## Results for crystals that contain carbon: band gap and volume per atom

Listed in the table are the band gap and volume per atom of 9 crystals that contain carbon, computed with AM05 using the ABINIT 10.8.3 code. The mean atomic mass in the table is not a calculated result. It follows directly from the chemical formula.

<table>
<tr><th>crystal</th><th>band gap (eV)</th><th>volume per atom (Å³)</th><th>mean atomic mass (u)</th></tr>
<tr><td>Li2As2C (I4/mmm)</td><td>0.737</td><td>26.825</td><td>35.1</td></tr>
<tr><td>Li2P2C (I4/mmm)</td><td>0.951</td><td>24.003</td><td>17.6</td></tr>
<tr><td>SnC (zinc blende)</td><td>0.820</td><td>15.943</td><td>65.4</td></tr>
<tr><td>HfC (zinc blende)</td><td>0.196</td><td>15.598</td><td>95.3</td></tr>
<tr><td>HfSiC2 (P3m1)</td><td>1.196</td><td>12.943</td><td>57.6</td></tr>
<tr><td>HfSiC2 (R3m)</td><td>1.190</td><td>12.940</td><td>57.6</td></tr>
<tr><td>Li2CN2 (I4/mmm)</td><td>3.849</td><td>11.877</td><td>10.8</td></tr>
<tr><td>GeC (zinc blende)</td><td>1.574</td><td>11.871</td><td>42.3</td></tr>
<tr><td>SiC (P6_3mc)</td><td>2.131</td><td>10.292</td><td>20.0</td></tr>
</table>

At one end of the range is Li2CN2, whose band gap is largest in the table at 3.849 eV, and at the other end is HfC, whose band gap is smallest, at 0.196 eV. A larger band gap and a smaller volume per atom tend to go together in these crystals, even if not every crystal fits the pattern. Li2P2C and HfC are an example that does not fit. Although the band gap of Li2P2C is larger (0.951 eV, versus 0.196 eV for HfC), its volume per atom is larger (24.003 Å³, versus 15.598 Å³).